Crystals that contain cadmium, effective electron mass and mean nearest-neighbour distance from calculation

For 16 crystals that contain cadmium, the effective electron mass and mean nearest-neighbour distance given below were calculated with r2SCAN using the unnamed code. Unlike the other quantities, the mean atomic mass is taken from the formula rather than calculated.

<table>
<tr><th>crystal</th><th>structure</th><th>electron mass (mₑ)</th><th>mean nearest-neighbour distance (Å)</th><th>mean atomic mass (u)</th></tr>
<tr><td>Ga2CdO4</td><td>I-4</td><td>0.283</td><td>1.891</td><td>45.1</td></tr>
<tr><td>MgCd2WO6</td><td>I4/m</td><td>0.340</td><td>2.005</td><td>52.9</td></tr>
<tr><td>ZnGaIn3CdO8</td><td>R3m</td><td>0.212</td><td>2.061</td><td>51.4</td></tr>
<tr><td>ZrCdO3</td><td>R-3</td><td>0.541</td><td>2.088</td><td>50.3</td></tr>
<tr><td>CdCuAgSiS4</td><td>I-4</td><td>0.209</td><td>2.265</td><td>55.0</td></tr>
<tr><td>ZnBe2CdSe4</td><td>Cm</td><td>0.188</td><td>2.313</td><td>64.0</td></tr>
<tr><td>Mg2ZnCd2S5</td><td>Imm2</td><td>0.221</td><td>2.440</td><td>49.9</td></tr>
<tr><td>Be5CdTe6</td><td>P31m</td><td>0.734</td><td>2.477</td><td>76.9</td></tr>
<tr><td>AlCd2AgSe4</td><td>I-42m</td><td>0.131</td><td>2.496</td><td>84.4</td></tr>
<tr><td>ZnCdSe2</td><td>P-4m2</td><td>0.109</td><td>2.515</td><td>83.9</td></tr>
<tr><td>Zn3CdTe2Se2</td><td>Cmm2</td><td>0.113</td><td>2.552</td><td>90.2</td></tr>
<tr><td>Cd6SeS5</td><td>P3m1</td><td>0.146</td><td>2.556</td><td>76.1</td></tr>
<tr><td>ZnCdHgSe3</td><td>P3m1</td><td>0.050</td><td>2.558</td><td>102.5</td></tr>
<tr><td>Cd3Se2S</td><td>Cc</td><td>0.111</td><td>2.584</td><td>87.9</td></tr>
<tr><td>MgZn2CdTe4</td><td>P-4m2</td><td>0.131</td><td>2.702</td><td>97.2</td></tr>
<tr><td>ZnCd4Te5</td><td>Imm2</td><td>0.094</td><td>2.763</td><td>115.3</td></tr>
</table>

Be5CdTe6 has the largest effective electron mass in the table, at 0.734 mₑ, and ZnCdHgSe3 the smallest, at 0.050 mₑ. Crystals with a higher mean atomic mass generally have a smaller effective electron mass. Although the mean atomic mass of Be5CdTe6 is higher than that of ZnGaIn3CdO8 (76.9 u against 51.4 u), its effective electron mass is larger (0.734 mₑ against 0.212 mₑ). MgZn2CdTe4 and ZnCdSe2 also depart from the tendency: MgZn2CdTe4 has the higher mean atomic mass (97.2 u against 83.9 u), yet its effective electron mass is larger (0.131 mₑ against 0.109 mₑ). The mean atomic mass of ZrCdO3 (50.3 u) is close to that of Mg2ZnCd2S5 (49.9 u), while the effective electron mass is 0.541 mₑ and 0.221 mₑ respectively. For the 7 crystals that contain selenium, the mean effective electron mass is 0.121 mₑ, against 0.307 mₑ for the others.